# Effective hole mass, minimum direct gap and effective electron mass in crystals that contain sulfur

This table gives calculated effective hole mass, minimum direct gap and effective electron mass of 9 crystals that contain sulfur. The calculations were done with PBE+D3 in GPAW. The calculations start from structures that had already been relaxed with PBE.

```json
[
  {"crystal": "GaCuSeS", "structure": "Cc", "hole mass (mₑ)": 0.2, "minimum direct gap (eV)": 0.36, "electron mass (mₑ)": 0.072},
  {"crystal": "Au2PbS3", "structure": "Cc", "hole mass (mₑ)": 0.4, "minimum direct gap (eV)": 0.38, "electron mass (mₑ)": 0.357},
  {"crystal": "Zn2Be2SeS3", "structure": "P3m1", "hole mass (mₑ)": 0.4, "minimum direct gap (eV)": 2.03, "electron mass (mₑ)": 0.230},
  {"crystal": "Ca2Zn2SeS3", "structure": "P3m1", "hole mass (mₑ)": 0.5, "minimum direct gap (eV)": 1.57, "electron mass (mₑ)": 0.223},
  {"crystal": "Li2CuTeS3I", "structure": "Cm", "hole mass (mₑ)": 0.8, "minimum direct gap (eV)": 1.22, "electron mass (mₑ)": 0.380},
  {"crystal": "ZnHg2S3", "structure": "C2", "hole mass (mₑ)": 0.8, "minimum direct gap (eV)": 1.61, "electron mass (mₑ)": 0.455},
  {"crystal": "Na2LiS3", "structure": "Amm2", "hole mass (mₑ)": 0.9, "minimum direct gap (eV)": 1.62, "electron mass (mₑ)": 0.352},
  {"crystal": "SiGeS4", "structure": "P2_1", "hole mass (mₑ)": 1.6, "minimum direct gap (eV)": 1.90, "electron mass (mₑ)": 1.264},
  {"crystal": "Cs2CdAu4S4", "structure": "Ibam", "hole mass (mₑ)": 2.5, "minimum direct gap (eV)": 2.14, "electron mass (mₑ)": 0.479}
]
```

For most crystals, the larger the minimum direct gap, the larger the effective hole mass. The trend does not always hold. Zn2Be2SeS3 has a larger minimum direct gap than Li2CuTeS3I (2.03 eV against 1.22 eV), yet its effective hole mass is smaller: 0.4 mₑ compared with 0.8 mₑ. At 2.14 eV, the minimum direct gap of Cs2CdAu4S4 is the largest in the table. At 0.36 eV, that of GaCuSeS is the smallest.